Table entries give the distance to the site's neighbours and maximum gap near the Fermi level for 12 point defects in crystals that contain oxygen. These values come from r2SCAN calculations carried out in VASP.

```
crystal    crystal structure                      defect  mean distance to neighbours (Å)  max. gap near the Fermi level (eV)
LaAlO3                I4/mcm                      25% Ba                            2.741                               4.358
InO                   I4/mmm                    5.56% Pb                            2.290                               0.621
MgO2                    Pa-3   Y-doped, cell of 48 atoms                            2.244                               3.246
ThGeO4              I4_1/amd  Ta-doped, cell of 36 atoms                            2.244                               3.429
BaZnSO                  Cmcm                      25% In                            2.141                               1.844
Al2SiO5                 Pnnm  Zn-doped, cell of 32 atoms                            2.049                               4.888
Mg2SiGeO6                 R3  Ga-doped, cell of 40 atoms                            1.971                               5.191
InCu7O4                 C2/m  Mg-doped, cell of 24 atoms                            1.928                               0.415
Al2O3                    R3m  Ga-doped, cell of 35 atoms                            1.882                               4.756
GaCuO2                Pna2_1                      25% Al                            1.771                               0.358
BaCu2O2             I4_1/amd                       25% H                            1.659                               1.463
InBO3                   R-3c                     4.17% N                            1.453                               2.054
```

The maximum gap near the Fermi level ranges from 0.358 eV for GaCuO2 with 25% Al to 5.191 eV for Ga-doped Mg2SiGeO6. No clear trend connects the distance to the site's neighbours with the maximum gap near the Fermi level here. A mean maximum gap near the Fermi level of 0.745 eV is found for the 3 crystals that contain copper. The rest of the table gives a mean of 3.376 eV.